This screening covered 10 nitrogen-doped crystals that contain oxygen. Their gap between filled and empty levels and maximum atomic spin moment were computed with LDA in VASP 6.6.1 and are collected in the table.

| crystal | crystal structure | defect | gap between filled and empty levels (eV) | max. spin moment of an atom (μB) |
|---|---|---|---|---|
| ZrHfTi2O8 | Cmm2 | N-doped, cell of 24 atoms | 0.000 | 0.382 |
| AlGaIn2O6 | P-6m2 | N-doped, cell of 40 atoms | 0.000 | 0.385 |
| Na2SiO3 | Cmc2_1 | N-doped, cell of 36 atoms | 0.538 | 0.402 |
| ZrHf2TiO8 | P-4m2 | N-doped, cell of 24 atoms | 0.000 | 0.418 |
| Cs2RbTaO8 | I-42m | N-doped, cell of 24 atoms | 1.002 | 0.434 |
| La2O3 | C2/m | N-doped, −2.4% biaxial strain in the (10-10) plane, cell of 40 atoms | 0.135 | 0.436 |
| Rb3TaO8 | I-42m | N-doped, cell of 24 atoms | 1.045 | 0.437 |
| TaNbO5 | Pm | N-doped, cell of 28 atoms | 0.411 | 0.474 |
| Ba2SrSn3O9 | P-3m1 | N-doped, cell of 30 atoms | 0.000 | 0.491 |
| SrCaO2 | R-3m | N-doped, cell of 28 atoms | 0.000 | 0.500 |

We see no consistent pattern linking maximum atomic spin moment to gap between filled and empty levels among these crystals.